## Selected crystals that contain carbon: calculated formation energy and volume per atom

Values of formation energy and volume per atom are given for 20 crystals that contain carbon. They were obtained from PBE calculations run in GPAW. Mean atomic mass: computed from the formula, independent of the calculations.

```
crystal      structure  formation energy (eV/atom)  mean atomic mass (u)  volume per atom (Å³)
SiCO4           C222_1                      −1.749                  17.3                  10.6
Ta2Nb2CN3         P3m1                      −0.985                  75.2                  10.8
Hf6TaC7           C2/m                      −0.960                  95.4                  12.4
Ti3Nb3Al2C4      P-3m1                      −0.727                  43.7                  13.2
TaC           P6_3/mmc                      −0.472                  96.5                  13.2
VMnAlC            P3m1                      −0.346                  36.2                  11.6
V4ZnPbC2         P-6m2                      −0.254                  62.5                  13.3
Li2YB2C         I4/mmm                      −0.202                  22.7                  12.9
TaMo2C3          P-6m2                      −0.200                  68.1                  10.8
LiZnC12         P6/mmm                      −0.045                  15.5                  13.3
Si2C              Imm2                       0.100                  22.7                  13.1
NbSi3Ge2C2        P3m1                       0.136                  43.3                  14.5
Li3GeC2           Imm2                       0.299                  19.6                  15.6
Si5Ge4PbC2          Cm                       0.322                  55.2                  19.2
Ge4C              C2/m                       0.374                  60.5                  18.7
Si5Sn2C          P-42m                       0.386                  48.7                  20.6
Sn7C             P-43m                       0.395                 105.4                  30.6
TaSiC           P3_212                       0.417                  73.7                  12.1
Si4Ge5Pb2C        P3m1                       0.424                  75.2                  23.0
Cd3TeC            Pmmm                       0.518                  95.4                  23.4
```

Of the crystals listed, Sn7C has the largest volume per atom (30.6 Å³) and SiCO4 the smallest (10.6 Å³). Crystals with a higher formation energy tend to have a larger volume per atom. Counter to this, TaSiC combines a higher formation energy than V4ZnPbC2 (0.417 eV/atom against −0.254 eV/atom) with a smaller volume per atom (12.1 Å³ against 13.3 Å³). A further exception is TaMo2C3. Its formation energy of −0.200 eV/atom is higher than the −0.727 eV/atom of Ti3Nb3Al2C4, yet its volume per atom of 10.8 Å³ is smaller than the 13.2 Å³ of Ti3Nb3Al2C4. PBE usually gives volumes slightly larger than measured, and so densities slightly too low.